# Computed band gaps of crystals that contain cadmium

The following table covers 6 crystals that contain cadmium. It shows their calculated band gaps, obtained with HSE06+D3(BJ) in VASP. Before these calculations, each structure had been relaxed with LDA. One column needs no calculation at all. The mean atomic mass comes straight from the chemical formula.

```
crystal       structure  mean atomic mass (u)  band gap (eV)
Cd8SeS7            P3m1                 75.17           1.88
MgZn2CdO4        P4/mmm                 41.43           1.81
Cd4Te3Se          P-43m                113.93           1.55
Cd2TeSe            P3m1                107.85           1.23
Cd2TeS             P3m1                 96.12           0.98
Cd2Hg2Te2SeS       Pmm2                124.03           0.65
```

For most crystals here, the mean atomic mass and the band gap change in opposite directions. A higher mean atomic mass usually comes with a smaller band gap. Not every pair fits. Compare Cd4Te3Se (mean atomic mass 113.93 u, band gap 1.55 eV) with Cd2TeS (mean atomic mass 96.12 u, band gap 0.98 eV). The mean atomic mass is higher for Cd4Te3Se, and yet the band gap is larger. The largest band gap in this set belongs to Cd8SeS7, and the smallest band gap belongs to Cd2Hg2Te2SeS. Their values are 1.88 eV and 0.65 eV.